**Computed band gaps for crystals that contain silicon**

For 9 crystals that contain silicon, the table gives the band gaps as calculated with G0W0@r2SCAN in VASP 6.6.1. The structures had been relaxed with HSE06 before these calculations. Mean atomic masses are taken from the formulas, not from the calculations.

| crystal | structure | band gap (eV) | mean atomic mass (u) |
|---|---|---|---|
| Si5SnN8 | Pm | 5.1 | 26.5 |
| InCuSi2O6 | R3 | 2.1 | 33.1 |
| Zr2SiGeO8 | I-4m2 | 6.9 | 34.3 |
| SiGe | P6_3mc | 1.1 | 50.4 |
| CdSiP2 | I-42d | 2.0 | 50.6 |
| HfCd4SiO8 | P2/m | 2.5 | 56.0 |
| MgGa2SiAs4 | I-42m | 1.7 | 61.4 |
| SiSn | P6_3mc | 1.0 | 73.4 |
| GaInCdSiAs4 | I-4 | 1.1 | 78.1 |

Zr2SiGeO8 has the largest band gap in the table (6.9 eV), and SiSn has the smallest band gap (1.0 eV). Crystals with a larger band gap tend to have a lower mean atomic mass.

One exception is HfCd4SiO8, whose band gap (2.5 eV) is larger than that of SiGe (1.1 eV) while its mean atomic mass (56.0 u) is higher than that of SiGe (50.4 u). The 3 crystals that contain oxygen have a mean band gap of 3.8 eV, the others one of 2.0 eV.